### Comparing electron affinity, ionisation energy and minimum direct gap across films that contain lead

The table gives calculated electron affinity, ionisation energy and minimum direct gap for 7 films that contain lead. The calculations were done in VASP at the RPBE level. For the crystal structures we relied on a previous relaxation done with PBEsol.

| crystal | crystal structure | film | electron affinity (eV) | ionisation energy (eV) | minimum direct gap (eV) |
|---|---|---|---|---|---|
| Pb6SeS5(010) | C2/m | 18.9 Å | 3.8 | 4.01 | 0.162 |
| SnPb2Se3(11-20) | P-3m1 | 8.5 Å | 3.5 | 4.30 | 0.935 |
| Pb5Se4S(110) | I4/mmm | 12.1 Å | 3.2 | 4.24 | 0.998 |
| Pb5Te2Se2S(11-20) | R3m | 8.8 Å | 3.5 | 4.61 | 1.154 |
| CdPbSe2(11-20) | R-3m | 8.3 Å | 3.6 | 4.71 | 1.540 |
| PbCl2(110) | fluorite | 7.3 Å | 3.1 | 6.31 | 3.231 |
| PbF2(010) | Pnma | 5.8 Å | 1.6 | 5.95 | 4.410 |

The minimum direct gap ranges from 0.162 eV for Pb6SeS5(010) up to 4.410 eV for PbF2(010). Crystals with a higher ionisation energy mostly also have a larger minimum direct gap. SnPb2Se3(11-20) and Pb5Se4S(110) depart from this pattern. The ionisation energy is higher for SnPb2Se3(11-20) (4.30 eV) than for Pb5Se4S(110) (4.24 eV), yet the minimum direct gap of SnPb2Se3(11-20), at 0.935 eV, is smaller than the 0.998 eV found for Pb5Se4S(110). For the 3 crystals in the table that contain sulfur, the mean minimum direct gap comes to 0.771 eV. For all the others it is 2.529 eV.